**Densities of states near the Fermi level of crystals that contain tungsten**

This file holds densities of states near the Fermi level for 10 crystals that contain tungsten. The values come from r2SCAN calculations run in GPAW 26.7.0. The crystal structures were relaxed with PBE before these calculations. Note on mean atomic mass: it is derived from the formula alone.

| crystal | mean atomic mass (u) | DOS within 0.2 eV of the Fermi level (states/eV per atom) |
|---|---|---|
| WMoSi2Ge2 (Amm2) | 80 | 0.1 |
| HfWSi4 (C2/m) | 79 | 0.3 |
| Al3NiW (I4mm) | 65 | 0.6 |
| NbWSi4 (C2/m) | 65 | 0.2 |
| TiWSi4 (Amm2) | 57 | 0.5 |
| ReWO6 (P4/mmm) | 58 | 0.2 |
| Nb2WGe6 (C222) | 89 | 0.3 |
| WP (WC type) | 107 | 0.4 |
| HfWSe5 (I4mm) | 108 | 0.5 |
| Ti2CoCu3W2 (I4mm) | 89 | 0.8 |

The density of states near the Fermi level does not follow the mean atomic mass in any clear way in these data. TiWSi4 and ReWO6 are close in mean atomic mass, with 57 u and 58 u. Still, their values of density of states near the Fermi level are far apart, 0.5 states/eV per atom and 0.2 states/eV per atom.